### Calculated density, minimum direct gap and volume per atom of crystals that contain bromine

Calculated density, minimum direct gap and volume per atom are tabulated for 13 crystals that contain bromine. Calculations were done with r2SCAN in VASP 6.6.1. No calculation was needed for the mean atomic mass, which follows directly from the formula.

| crystal | structure | mean atomic mass (u) | density (g/cm³) | minimum direct gap (eV) | volume per atom (Å³) |
|---|---|---|---|---|---|
| RbPbBr3 | Pnma | 106 | 4.9 | 3.34 | 36.04 |
| SnBrCl | Cmmm | 78 | 3.8 | 2.20 | 34.06 |
| RbCdBr3 | P6_3/mmc | 88 | 4.3 | 3.43 | 33.88 |
| CaInBr3 | Pnma | 79 | 3.9 | 3.22 | 33.74 |
| Cs2CdSnBr2Cl4 | I4/mmm | 80 | 4.0 | 2.67 | 33.45 |
| RbGeBr3 | cubic perovskite | 80 | 4.0 | 0.57 | 33.04 |
| Tl2SnBr6 | Fm-3m | 112 | 5.7 | 1.54 | 32.62 |
| Na2ZnBr4 | Pnma | 62 | 3.5 | 4.50 | 29.46 |
| NaBr | rock salt | 51 | 3.3 | 5.04 | 26.19 |
| Ca3BBr3N2 | R32 | 44 | 3.0 | 3.81 | 24.75 |
| KBrF4 | I4/mcm | 32 | 3.1 | 3.77 | 17.38 |
| NaBrO3 | R3m | 30 | 3.2 | 3.88 | 15.71 |
| ZnH8Br2N4 | C2/m | 19 | 3.1 | 5.10 | 10.32 |

The density ranges from 3.0 g/cm³ for Ca3BBr3N2 to 5.7 g/cm³ for Tl2SnBr6. Where the mean atomic mass is higher, the density is usually higher as well.

Compare Ca3BBr3N2 (mean atomic mass 44 u, density 3.0 g/cm³) with NaBrO3 (mean atomic mass 30 u, density 3.2 g/cm³). Ca3BBr3N2 has the higher mean atomic mass, yet the lower density. The density of Ca3BBr3N2 is below that of NaBrO3 in spite of heavier atoms. This follows from the larger volume per atom of Ca3BBr3N2, 24.75 Å³ against 15.71 Å³, since density equals mean atomic mass divided by volume per atom.